# Formation energy, elastic constant C44, bulk modulus and Debye temperature of crystals that contain oxygen

16 crystals that contain oxygen with their formation energy, elastic constant C44, bulk modulus and Debye temperature, calculated with SevenNet-l3i5+D3(BJ) in SevenNet 0.13.0.

\begin{tabular}{lrrrr}
\hline
crystal & formation energy (eV/atom) & C44 (GPa) & bulk modulus (GPa) & elastic Debye temperature (K) \\
\hline
ScAl2GaO6 (P-3m1) & -2.899 & 122.5 & 208.37 & 723.44 \\
AlInO3 (R32) & -2.286 & 82.6 & 196.85 & 581.67 \\
Ca2TaAlO6 (P4/mmm) & -3.081 & 85.5 & 181.47 & 630.17 \\
Y2Al3GaIn2O12 (R3) & -2.600 & 73.0 & 175.83 & 545.89 \\
HfZn2SnO6 (R3) & -2.148 & 69.0 & 172.33 & 453.15 \\
TiSnPb2O6 (P4/mmm) & -1.902 & 79.3 & 160.25 & 442.64 \\
AlInCdO4 (R3m) & -1.938 & 19.0 & 157.19 & 347.16 \\
ScInCdO4 (R3m) & -2.113 & 26.2 & 137.66 & 347.58 \\
ScZnTlO4 (R3m) & -1.910 & 39.8 & 134.67 & 350.22 \\
Ba2ZrPbO6 (P4/mmm) & -2.557 & 67.0 & 131.79 & 433.41 \\
ZnO (P4\_2/mnm) & -1.414 & 28.3 & 122.74 & 332.36 \\
Zn2AlAgO4 (I-42m) & -1.630 & 32.6 & 122.73 & 323.66 \\
Ga2InCuO4 (P-6m2) & -1.393 & 20.3 & 121.51 & 405.70 \\
Zn4SiSnO8 (I-4) & -1.720 & 42.7 & 108.84 & 353.95 \\
BaGaBH2O3 (P6\_3/m) & -1.738 & 30.2 & 72.62 & 332.94 \\
BaGaBCl2O3 (P6\_3/m) & -2.258 & 7.7 & 43.10 & 277.68 \\
\hline
\end{tabular}

Bulk modulus ranges from 43.10 GPa for BaGaBCl2O3 to 208.37 GPa for ScAl2GaO6. Where Debye temperature is higher, bulk modulus is mostly higher as well. An exception is Ga2InCuO4: its Debye temperature is higher than that of AlInCdO4 (405.70 K against 347.16 K), yet its bulk modulus is lower (121.51 GPa against 157.19 GPa). Zn4SiSnO8 and ZnO are a further exception: Zn4SiSnO8 has the higher Debye temperature (353.95 K against 332.36 K), yet its bulk modulus is lower (108.84 GPa against 122.74 GPa). For the 3 crystals that contain barium, the mean bulk modulus is 82.50 GPa, compared with 153.88 GPa for the rest.